So what we're looking at is mean nearest-neighbour distance, work function and surface energy for 13 films with (0001) faces, all calculated with PBE in GPAW.

```
crystal       crystal structure    film  mean nearest-neighbour distance (Å)  work function (eV)  surface energy (J/m²)
Al3Pt2(0001)              P-3m1  15.7 Å                               2.5548                 4.2                   1.45
LiAg2(0001)               P-3m1  20.5 Å                               2.7668                 4.0                   0.56
Ru(0001)                    hcp   8.6 Å                               2.5932                 5.0                   2.64
Te(0001)                 P3_121   8.0 Å                               2.7452                 4.6                   0.55
FeCo2(0001)               P-3m1   6.2 Å                               2.4907                 4.9                   2.18
Hf3Sb(0001)            P6_3/mmc   7.7 Å                               3.0584                 4.0                   1.20
Lu(0001)                    hcp  10.9 Å                               3.3691                 3.4                   1.16
Cd(0001)                    hcp   7.9 Å                               3.0200                 4.0                   0.20
Zn(0001)                    hcp   9.8 Å                               2.6563                 4.1                   0.33
TiC(0001)              P6_3/mmc  17.2 Å                               2.0825                 4.1                   1.73
Cs(0001)                    hcp   4.4 Å                               5.5462                 2.2                   0.06
Ag(0001)                    hcp  14.4 Å                               2.9234                 4.4                   0.74
NbGe2(0001)              P6_222   4.5 Å                               2.6414                 4.3                   1.58
```

A crystal with a larger mean nearest-neighbour distance here usually has a lower surface energy, though it isn't a strict rule. Against the trend, Hf3Sb(0001) has a larger mean nearest-neighbour distance than Zn(0001), 3.0584 Å against 2.6563 Å, and a surface energy that is higher, 1.20 J/m² against 0.33 J/m². Compare Al3Pt2(0001) and Ru(0001). Their mean nearest-neighbour distance is nearly the same, 2.5548 Å and 2.5932 Å, but their surface energy differs clearly, 1.45 J/m² against 2.64 J/m².